UPET 0.3.1 calculations with PET-MAD-S 1.6 provided the volume per atom and density of the 15 crystals that contain scandium in the table. Unlike the other columns, the mean atomic mass is obtained directly from the formula and not from the calculations.

```
crystal            mean atomic mass (u)  volume per atom (Å³)  density (g/cm³)
ScHfW2Mo2 (Imm2)                    131                 18.20           11.904
ScRh6Se2C2 (Pm)                      77                 14.46            8.812
YScGaAu (P-43m)                     100                 21.11            7.878
ScAuSn2O6 (Pmm2)                     58                 13.44            7.108
Sc3PbB (Pm-3m)                       71                 20.39            5.749
ScTe (P6_3/mmc)                      86                 25.41            5.639
YSc3InN5 (R3m)                       41                 12.18            5.573
ScZrCu2Si4 (P4mm)                    47                 15.59            5.000
ScAl2InN4 (Pmm2)                     34                 11.83            4.734
ScGa2B3N6 (P3m1)                     25                  9.05            4.598
Sc5Al3N8 (R-3m)                      26                 10.13            4.280
ScAlN2 (C2/m)                        25                  9.83            4.220
Sc2GaN3 (Pm)                         34                 13.40            4.165
ScAlN2 (P-6m2)                       25                 11.70            3.545
Sc3Al2BN6 (P3m1)                     24                 11.74            3.343
```

The largest and smallest values of the volume per atom are those of ScTe (25.41 Å³) and ScGa2B3N6 (9.05 Å³). Crystals with a higher mean atomic mass generally have a larger volume per atom as well. Contrary to this tendency, the volume per atom of ScHfW2Mo2 (18.20 Å³) is smaller than that of ScTe (25.41 Å³), even though the mean atomic mass of ScHfW2Mo2 (131 u) is higher than that of ScTe (86 u). The 8 crystals in the table that contain nitrogen differ in mean volume per atom from the others: 11.23 Å³ compared with 18.37 Å³.